Band gaps in a set of crystals of space group Cm that contain oxygen

For 10 crystals of space group Cm that contain oxygen, the table gives the band gaps. These values come from calculations with PBEsol, carried out in GPAW. The column for mean atomic mass is determined by the formula alone, not by the calculations.

| crystal | mean atomic mass (u) | band gap (eV) |
|---|---|---|
| MgZn2Cd2HgO6 | 56 | 0.000 |
| CoH2O2 | 19 | 0.000 |
| TiNb2VO8 | 34 | 0.000 |
| ZnCdO2 | 52 | 0.000 |
| Zr5HfN6O3 | 51 | 1.658 |
| TaNb3N4O4 | 48 | 1.776 |
| ZrHfN2O | 63 | 1.786 |
| Hf3GeO8 | 61 | 3.630 |
| Si2GeO6 | 25 | 3.961 |
| Sc2HfSiO7 | 37 | 4.421 |

The 4 crystals that contain hafnium have a mean band gap of 2.874 eV, the others one of 0.956 eV. Knowing the mean atomic mass of a crystal in this table tells us little about its band gap. The band gaps here come from PBEsol, which usually gives values smaller than measurement. A calculation of this kind does not establish that each crystal can be made, and some of these are known only on paper.